## Computed values of refractive index, minimum direct gap and minimum optical phonon frequency for crystals that contain oxygen

The following table contains refractive index, minimum direct gap and minimum optical phonon frequency for 9 crystals that contain oxygen. The values were calculated with VASP at the PBE+D3(BJ) level.

```
crystal,long-wavelength refractive index,minimum direct gap (eV),min. optical phonon at Γ (cm⁻¹)
SbOF (Pna2_1),1.95,3.684,48.8
ScGaO3 (P3m1),2.12,1.731,97.1
LuScCl2O2 (P4mm),2.09,4.239,53.7
LiPO3 (R3m),1.49,3.342,-67.6
ScAlO3 (P3m1),1.98,3.575,133.3
LuScI2O2 (P4mm),2.34,2.814,37.0
NaHO (P2_1/m),1.56,3.419,-261.0
WMoO4 (Cm),3.06,1.367,191.0
AlBiO3 (R3m),2.46,2.906,107.2
```

Among the crystals listed, WMoO4 has the highest refractive index, at 3.06, and LiPO3 the lowest, at 1.49. The refractive index is mostly higher where the minimum optical phonon frequency is higher. An exception is formed by ScAlO3 and LuScI2O2: the minimum optical phonon frequency of ScAlO3 (133.3 cm⁻¹) is higher than that of LuScI2O2 (37.0 cm⁻¹), yet its refractive index (1.98) is lower than that of LuScI2O2 (2.34).

A negative entry in the phonon table stands for an imaginary frequency. The presence of an imaginary frequency shows that the structure is not stable in this form.